What the table holds is the mean nearest-neighbour distance and work function of 13 films with (110) faces that contain tin, and every value comes from a PBE calculation run in VASP.

\begin{tabular}{lrrrr}
\hline
crystal & crystal structure & film & mean nearest-neighbour distance (Å) & work function (eV) \\
\hline
InAgAu2Sn2(110) & – & 9 Å, Ag at the surface & 2.809 & 4.52 \\
VCo2Sn(110) & Heusler & 6.4 Å & 2.517 & 4.45 \\
Ni3Sn4(110) & C2/m & 7.8 Å & 2.558 & 4.43 \\
MnNi2Sn(110) & Heusler & 4.3 Å & 2.516 & 4.32 \\
TiCo2Sn(110) & Heusler & 8.6 Å & 2.482 & 4.24 \\
Li2GaPd4Sn(110) & – & 9 Å, Ga at the surface & 2.620 & 4.16 \\
PtSn4(110) & Ccce & 8.5 Å & 2.729 & 4.14 \\
MgCuSn(110) & half-Heusler & 4.4 Å & 2.633 & 4.14 \\
InAuSn(110) & – & 9 Å, In at the surface & 2.858 & 4.13 \\
Sn(110) & I4/mmm & 10.3 Å & 3.208 & 4.09 \\
LuAuSn(110) & half-Heusler & 11.8 Å & 2.860 & 4.06 \\
LaAu2Sn(110) & Heusler & 10.3 Å & 3.000 & 3.63 \\
Mg4SnPb(110) & – & 10 Å, Sn at the surface & 2.940 & 3.59 \\
\hline
\end{tabular}

There's a trend here: go to a larger work function and the mean nearest-neighbour distance tends to be smaller. Take InAgAu2Sn2(110) and TiCo2Sn(110), though. The work function of InAgAu2Sn2(110) is larger, 4.52 eV to 4.24 eV, but its mean nearest-neighbour distance, at 2.809 Å, is larger than the 2.482 Å of TiCo2Sn(110). Nothing in the table has a mean nearest-neighbour distance above that of Sn(110), 3.208 Å, or below that of TiCo2Sn(110), 2.482 Å.